Survey of maximum atomic spin moment and maximum gap near the Fermi level across phosphorus vacancies

The table below gives the maximum atomic spin moment and maximum gap near the Fermi level of 11 phosphorus vacancies, calculated with PBEsol in Quantum ESPRESSO.

```json
[
  {"crystal": "MnP2O6", "crystal structure": "P-31m", "defect": "P vacancy, cell of 26 atoms", "max. spin moment of an atom (μB)": 2.59, "max. gap near the Fermi level (eV)": 0.58},
  {"crystal": "YPO4", "crystal structure": "I4_1/amd", "defect": "P vacancy, cell of 35 atoms", "max. spin moment of an atom (μB)": 1.20, "max. gap near the Fermi level (eV)": 3.31},
  {"crystal": "NaPF6", "crystal structure": "R-3", "defect": "P vacancy, cell of 31 atoms", "max. spin moment of an atom (μB)": 0.78, "max. gap near the Fermi level (eV)": 5.56},
  {"crystal": "FePS3", "crystal structure": "–", "defect": "P vacancy, sheet, cell of 29 atoms", "max. spin moment of an atom (μB)": 0.51, "max. gap near the Fermi level (eV)": 0.28},
  {"crystal": "LaYP2O8", "crystal structure": "I-4m2", "defect": "P vacancy (site 1 of 2), cell of 35 atoms", "max. spin moment of an atom (μB)": 0.29, "max. gap near the Fermi level (eV)": 2.69},
  {"crystal": "GaPO4", "crystal structure": "I-4", "defect": "P vacancy, cell of 29 atoms", "max. spin moment of an atom (μB)": 0.16, "max. gap near the Fermi level (eV)": 2.96},
  {"crystal": "BPO4", "crystal structure": "I-4", "defect": "P vacancy, cell of 29 atoms", "max. spin moment of an atom (μB)": 0.16, "max. gap near the Fermi level (eV)": 4.69},
  {"crystal": "AgPS3", "crystal structure": "C2/m", "defect": "P vacancy, cell of 29 atoms", "max. spin moment of an atom (μB)": 0.15, "max. gap near the Fermi level (eV)": 0.93},
  {"crystal": "GaAlP2", "crystal structure": "P3m1", "defect": "P vacancy (next to 3 Al and 1 Ga), cell of 35 atoms", "max. spin moment of an atom (μB)": 0.09, "max. gap near the Fermi level (eV)": 0.77},
  {"crystal": "Al2AsP", "crystal structure": "R3m", "defect": "P vacancy, +1.2% biaxial strain in the (0001) plane, cell of 27 atoms", "max. spin moment of an atom (μB)": 0.06, "max. gap near the Fermi level (eV)": 0.99},
  {"crystal": "AlInP2", "crystal structure": "R3m", "defect": "P vacancy (next to 3 Al and 1 In), cell of 27 atoms", "max. spin moment of an atom (μB)": 0.05, "max. gap near the Fermi level (eV)": 0.84}
]
```

The maximum atomic spin moment and the maximum gap near the Fermi level do not appear to be related in any consistent way here. The 3 crystals that contain aluminium have a mean maximum atomic spin moment of 0.07 μB, against 0.73 μB for the rest. At 2.59 μB, the maximum atomic spin moment of the P vacancy in MnP2O6 exceeds that of every other entry, and at 0.05 μB, the maximum atomic spin moment of the P vacancy in AlInP2 is below all the rest.